### Maximum shift of a host atom, gap between filled and empty levels, outward shift of the neighbours and maximum atomic spin moment of point defects in crystals that contain magnesium

The table lists the maximum shift of a host atom, gap between filled and empty levels, outward shift of the neighbours and maximum atomic spin moment of 9 point defects in crystals that contain magnesium, all calculated with PBE in Quantum ESPRESSO.

```
crystal     crystal structure                                      defect  max. shift of a host atom (Å)  gap between filled and empty levels (eV)  mean outward shift of neighbours (Å)  max. spin moment of an atom (μB)
CsMgCl3              P6_3/mmc                Cl vacancy, cell of 29 atoms                          0.106                                     0.750                                -0.036                               0.1
Li2MgMn3O8               R-3m         Mn-on-Li antisite, cell of 28 atoms                          0.083                                     0.000                                -0.012                               3.6
MgCr2O4                spinel         Cr-on-Mg antisite, cell of 28 atoms                          0.029                                     0.000                                 0.010                               2.9
Ba2MgWO6                Fm-3m                Ba vacancy, cell of 29 atoms                          0.097                                     0.000                                 0.039                               0.2
Mg3ZnO4                  R-3m                Zn vacancy, cell of 31 atoms                          0.098                                     0.000                                 0.084                               0.2
MgCdO2                   P3m1                Cd vacancy, cell of 35 atoms                          0.236                                     0.000                                 0.098                               0.3
Y2MgTe4                 P-6m2          Y-on-Mg antisite, cell of 28 atoms                          0.218                                     0.000                                 0.101                               0.1
MgZn3O4                    Pm  Zn vacancy (site 1 of 3), cell of 31 atoms                          0.318                                     0.000                                 0.235                               0.3
MgZn3Cd2O6               C222  Zn vacancy (site 2 of 2), cell of 23 atoms                          0.415                                     0.000                                 0.372                               0.4
```

The Zn vacancy in MgZn3Cd2O6 reaches the largest outward shift of the neighbours in the table (0.372 Å), while the Cl vacancy in CsMgCl3 has the smallest (-0.036 Å). As the maximum shift of a host atom grows, the outward shift of the neighbours tends to grow with it, though not in every case.

The Cl vacancy in CsMgCl3 and the Cr-on-Mg antisite in MgCr2O4 go against this tendency. The Cl vacancy in CsMgCl3 has the larger maximum shift of a host atom (0.106 Å against 0.029 Å), yet its outward shift of the neighbours, -0.036 Å, is smaller than that of the Cr-on-Mg antisite in MgCr2O4, 0.010 Å. Crystals that contain zinc (3 in the table) reach a mean outward shift of the neighbours of 0.230 Å, compared with 0.033 Å for the rest.